Calculated densities of states near the Fermi level: crystals that contain titanium

For 14 crystals that contain titanium, we calculated the densities of states near the Fermi level with LDA, using Quantum ESPRESSO 7.5. The results are collected in the table. Note the two steps: the structures were relaxed with PBE, and the properties were calculated afterwards with a different method. Keep in mind that the mean atomic mass is given by the formula. It is not an output of the calculations.

```
crystal    structure  DOS within 0.2 eV of the Fermi level (states/eV per atom)  mean atomic mass (u)
Ti4VCN4          R3m                                                       0.47                    31
TiAs        P6_3/mmc                                                       0.47                    61
TiW           P2_1/m                                                       1.24                   116
Zr2TiN3         Immm                                                       0.41                    45
TiNb3N4        P-6m2                                                       0.35                    48
Ca2TiMoO6      Fm-3m                                                       0.33                    32
TiTl3F6        Fm-3m                                                       0.75                    77
ZrTi3NbN5       I4mm                                                       0.41                    40
TiIrO3           R3c                                                       0.96                    58
TiTaC2        P4/mmm                                                       0.30                    63
HfTi2N3        P-3m1                                                       0.36                    53
Ti2CN           Pmm2                                                       0.76                    30
TiMoB2        I4_1md                                                       0.25                    41
Ti2C            R-3m                                                       0.64                    36
```

The mean atomic mass does not follow the density of states near the Fermi level in any clear way here. Of all crystals in the table, TiW has the highest density of states near the Fermi level (1.24 states/eV per atom), and TiMoB2 has the lowest density of states near the Fermi level (0.25 states/eV per atom).